### Overview of the calculated Fermi velocity and density of states near the Fermi level of crystals of space group R-3m that contain nitrogen

The table collects the calculated Fermi velocity and density of states near the Fermi level of 9 crystals of space group R-3m that contain nitrogen, obtained with r2SCAN as implemented in GPAW 26.7.0. The mean atomic mass is not a result of the calculations but follows directly from the chemical formula.

```
crystal  mean Fermi velocity (×10⁵ m/s)  DOS within 0.2 eV of the Fermi level (states/eV per atom)  mean atomic mass (u)
Ti2SiN                            4.219                                                      0.641                    34
ZrVN2                             4.271                                                      0.484                    43
Hf2CN                             9.441                                                      0.212                    96
ZrTiN2                            6.719                                                      0.393                    42
In2TeN                            8.046                                                      0.326                    93
TiVN2                             4.716                                                      0.536                    32
Ti2N                              3.045                                                      0.807                    37
W2N                               3.981                                                      0.544                   127
ZrMoN2                            4.829                                                      0.504                    54
```

An inverse relation between Fermi velocity and density of states near the Fermi level is seen: the crystals with a higher Fermi velocity mostly show a lower density of states near the Fermi level. Counter to the trend, Ti2SiN shows a density of states near the Fermi level of 0.641 states/eV per atom, which is higher than the 0.544 states/eV per atom found for W2N, even though Ti2SiN has the higher Fermi velocity (4.219 ×10⁵ m/s against 3.981 ×10⁵ m/s). The highest Fermi velocity in the table is found for Hf2CN (9.441 ×10⁵ m/s), and the lowest Fermi velocity for Ti2N (3.045 ×10⁵ m/s).